For a first look at crystals of space group R3m that contain oxygen, the table shows the volume per atom and c-axis phonon-limited electron mobility at 300 K of 6 of them, as calculated with r2SCAN in VASP 6.6.1. The mobility also draws on other calculations: HSE06 bands from VASP, and GGA electron–phonon couplings from Quantum ESPRESSO.

<table>
<tr><th>crystal</th><th>volume per atom (Å³)</th><th>c-axis phonon-limited electron mobility at 300 K (cm²/(V s))</th></tr>
<tr><td>Ga2O3</td><td>10.3</td><td>192</td></tr>
<tr><td>MgGaInO4</td><td>11.7</td><td>210</td></tr>
<tr><td>ZnO</td><td>11.9</td><td>355</td></tr>
<tr><td>In2O3</td><td>13.5</td><td>208</td></tr>
<tr><td>MgCdO2</td><td>14.0</td><td>225</td></tr>
<tr><td>InAsO3</td><td>15.6</td><td>58</td></tr>
</table>

Knowing the volume per atom of a crystal here does not tell you much about its c-axis phonon-limited electron mobility at 300 K. The largest volume per atom belongs to InAsO3 (15.6 Å³), and the smallest to Ga2O3 (10.3 Å³). A similar volume per atom does not mean a similar c-axis phonon-limited electron mobility at 300 K: MgGaInO4 and ZnO have 11.7 Å³ and 11.9 Å³, but 210 cm²/(V s) and 355 cm²/(V s).